For 12 point defects in crystals that contain zinc, we collect here the maximum gap near the Fermi level and maximum atomic spin moment as calculated with PBE using VASP.

| crystal | crystal structure | defect | max. gap near the Fermi level (eV) | max. spin moment of an atom (μB) |
|---|---|---|---|---|
| ZnWO4 | P2/c | Nb-doped, cell of 24 atoms | 2.88 | 0.09 |
| ZnSiN2 | Pna2_1 | B-doped, cell of 32 atoms | 3.07 | 0.11 |
| MgZnGe2O6 | R3 | Mg-on-Ge antisite (site 2 of 2), cell of 40 atoms | 2.73 | 0.17 |
| MgZn2O3 | Cm | Zn vacancy (site 2 of 4), cell of 35 atoms | 1.65 | 0.25 |
| MgZn3O4 | Pm | Zn vacancy (site 1 of 3), cell of 31 atoms | 1.54 | 0.25 |
| Zn2SiO4 | I-42d | Zn-on-Si antisite, cell of 28 atoms | 2.28 | 0.28 |
| Mg3ZnO4 | P2_1/m | N-doped, cell of 32 atoms | 2.37 | 0.39 |
| Zn2SnO4 | spinel | 12.5% N | 0.34 | 0.39 |
| Mg2Zn3O5 | R3m | 6.67% N | 0.82 | 0.47 |
| ZnSnO3 | R-3 | 12.5% Cu | 0.60 | 0.62 |
| ZnS | wurtzite | 12.5% Fe | 0.56 | 3.28 |
| HfZnFe2O6 | R3 | Zn vacancy, cell of 39 atoms | 0.24 | 3.74 |

There is a general trend for the maximum gap near the Fermi level to be smaller where the maximum atomic spin moment is larger. N-doped Mg3ZnO4 does not fit this tendency: its maximum atomic spin moment is larger than that of the Zn vacancy in MgZn3O4 (0.39 μB against 0.25 μB), yet its maximum gap near the Fermi level is larger (2.37 eV against 1.54 eV).